## Results for crystals of space group P3m1 that contain phosphorus: elastic constant C11 and Poisson's ratio

This table covers 10 crystals of space group P3m1 that contain phosphorus. For each it gives elastic constant C11 and Poisson's ratio, as calculated with GFN1-xTB using tblite 0.8.0.

| crystal | C11 (GPa) | Poisson's ratio |
|---|---|---|
| Al3AsP2 | 123.44 | 0.2863 |
| Ga2InP3 | 120.41 | 0.2894 |
| Ga3AsP2 | 118.35 | 0.2671 |
| Ga3InAsP3 | 116.94 | 0.2852 |
| Ga5In3P8 | 116.54 | 0.2956 |
| Al2GaIn3P6 | 110.52 | 0.3103 |
| AlGa2In3P6 | 110.13 | 0.3101 |
| GaInAsP3 | 104.89 | 0.3856 |
| AlIn5P6 | 104.36 | 0.3290 |
| In3AsP2 | 94.71 | 0.3487 |

Crystals with a higher Poisson's ratio mostly have a lower elastic constant C11. This does not hold for Al3AsP2 and Ga3AsP2. Al3AsP2 has the higher Poisson's ratio of the two, 0.2863 against 0.2671. Its elastic constant C11 of 123.44 GPa is higher than the 118.35 GPa of Ga3AsP2.